The following table contains calculated values: the density, density of states near the Fermi level and mean nearest-neighbour distance of 9 crystals of space group I4/mmm, obtained with LDA in GPAW 26.7.0.

| crystal | density (g/cm³) | DOS within 0.2 eV of the Fermi level (states/eV per atom) | mean nearest-neighbour distance (Å) |
|---|---|---|---|
| NaZn2Ge2 | 5.558 | 0.183 | 2.604 |
| Ag | 11.099 | 0.266 | 2.765 |
| CaPt2P2 | 10.027 | 0.353 | 2.474 |
| Al3Mo2 | 6.124 | 0.525 | 2.619 |
| SrAg2Si2 | 6.285 | 0.291 | 2.607 |
| ScCo2Si2 | 5.610 | 0.504 | 2.335 |
| NbAs2 | 8.400 | 0.454 | 2.730 |
| GaSe | 6.366 | 0.235 | 2.488 |
| SrAl4 | 3.062 | 0.254 | 2.755 |

The density does not follow the mean nearest-neighbour distance in any evident way here. The mean nearest-neighbour distance of CaPt2P2, 2.474 Å, lies close to that of GaSe, 2.488 Å. The density, however, is 10.027 g/cm³ for CaPt2P2 and 6.366 g/cm³ for GaSe.